Formation energy, band gap and mean nearest-neighbour distance for a set of crystals of space group P1

For 9 crystals of space group P1, formation energy, band gap and mean nearest-neighbour distance were calculated with PBE using VASP 6.6.1. The results are given below. Unlike the other columns, the mean atomic mass does not come from the calculations but from the formula.

| crystal | mean atomic mass (u) | formation energy (eV/atom) | band gap (eV) | mean nearest-neighbour distance (Å) |
|---|---|---|---|---|
| ScAlBr5Cl | 63 | −1.439 | 2.1 | 2.495 |
| TeSe8 | 84 | 0.001 | 0.8 | 2.432 |
| YScIn2N4 | 52 | −0.723 | 0.8 | 2.296 |
| TiGe3As4O2 | 60 | −0.509 | 0.3 | 2.086 |
| Ta6NbSbN8O8 | 64 | −1.683 | 2.0 | 1.952 |
| Al3Ga5O12 | 31 | −2.193 | 3.0 | 1.923 |
| Al5InWO12 | 33 | −2.517 | 2.9 | 1.895 |
| Li3VTe4O12 | 39 | −1.515 | 1.9 | 1.878 |
| ZrNbSi2O8 | 31 | −2.740 | 0.0 | 1.700 |

Mean nearest-neighbour distance and formation energy tend to move together here. Crystals with a larger mean nearest-neighbour distance mostly show a higher formation energy. Compared with TiGe3As4O2, ScAlBr5Cl has a larger mean nearest-neighbour distance (2.495 Å against 2.086 Å) but a lower formation energy (−1.439 eV/atom against −0.509 eV/atom), contrary to the tendency. Of all entries, ScAlBr5Cl shows the largest mean nearest-neighbour distance (2.495 Å) and ZrNbSi2O8 the smallest (1.700 Å).

Measured band gaps are usually larger than those calculated with PBE.